## Debye temperature, density of states near the Fermi level and longitudinal speed of sound calculated for crystals that contain yttrium

Calculated values of the Debye temperature, density of states near the Fermi level and longitudinal speed of sound for 6 crystals that contain yttrium are summarized below. The calculations used LDA as implemented in SIESTA. The column for the mean atomic mass is derived from the formula rather than from the calculations.

| crystal | structure | elastic Debye temperature (K) | DOS within 0.2 eV of the Fermi level (states/eV per atom) | longitudinal speed of sound (km/s) | mean atomic mass (u) |
|---|---|---|---|---|---|
| YZn | R-3m | 222.10 | 1.198 | 3.75 | 77.1 |
| YSe | zinc blende | 123.12 | 0.565 | 3.86 | 83.9 |
| Li2Y | cubic Laves | 239.92 | 0.859 | 4.07 | 34.3 |
| YZn | CsCl type | 263.64 | 1.157 | 4.15 | 77.1 |
| YSe | rock salt | 291.98 | 0.470 | 4.84 | 83.9 |
| LiYCu4 | F-43m | 337.65 | 0.582 | 4.98 | 58.3 |

The Debye temperature ranges from 123.12 K for YSe (zinc blende) to 337.65 K for LiYCu4. The longitudinal speed of sound and the Debye temperature broadly rise together: a higher longitudinal speed of sound usually goes with a higher Debye temperature. YSe (zinc blende) runs against this trend. Its longitudinal speed of sound is higher than that of YZn (R-3m) (3.86 km/s against 3.75 km/s), yet its Debye temperature is lower (123.12 K against 222.10 K).